For 14 crystals that contain hafnium, we calculated the Young's modulus, elastic constant C11 and elastic constant C12 with PET-OMat-S in UPET, and the results are listed in the table. Do not confuse the mean atomic mass with the calculated values. It is taken from the formula.

```
crystal                Young's modulus (GPa)  mean atomic mass (u)  C11 (GPa)  C12 (GPa)
HfVF6 (Fm-3m)                             86                  42.9      202.9         10
ZrHf3Al4N8 (P-3m1)                       390                  52.9      484.1        103
HfFe4Mo (P6_3mc)                         159                  83.0      210.8         73
Hf2WMoN4 (P4mm)                          324                  86.6      481.4        275
ZrHfC2 (P4/mmm)                          391                  73.4      437.5        141
MgHfCu2O4 (P-6m2)                         72                  49.2      164.7        132
ZrHf6C4N3 (R3m)                          396                  89.4      451.3        128
HfCdN2 (I4_1/amd)                        214                  79.7      311.9        164
Cs2HfPCl (P-6m2)                          18                 102.1       46.3         38
Hf3VWC5 (R3m)                            440                  83.0      492.5        146
HfTiV2C2N2 (P4/mmm)                      437                  47.5      468.4        168
HfCo4Ge6 (I-42m)                         173                  77.3      250.8         78
HfNb6N7 (R-3m)                           254                  59.6      386.0        191
HfCoBi (half-Heusler)                    173                 148.8      240.5         58
```

The Young's modulus runs from 18 GPa for Cs2HfPCl up to 440 GPa for Hf3VWC5. You will see that elastic constant C11 and Young's modulus tend to rise together: where the elastic constant C11 is higher, the Young's modulus is mostly higher as well. A counterexample is ZrHf3Al4N8, which has a higher elastic constant C11 than ZrHf6C4N3 (484.1 GPa against 451.3 GPa) and still a Young's modulus that is lower (390 GPa against 396 GPa). Averaged over the 4 crystals that contain carbon, the Young's modulus is 416 GPa, compared with 186 GPa for the remaining ones.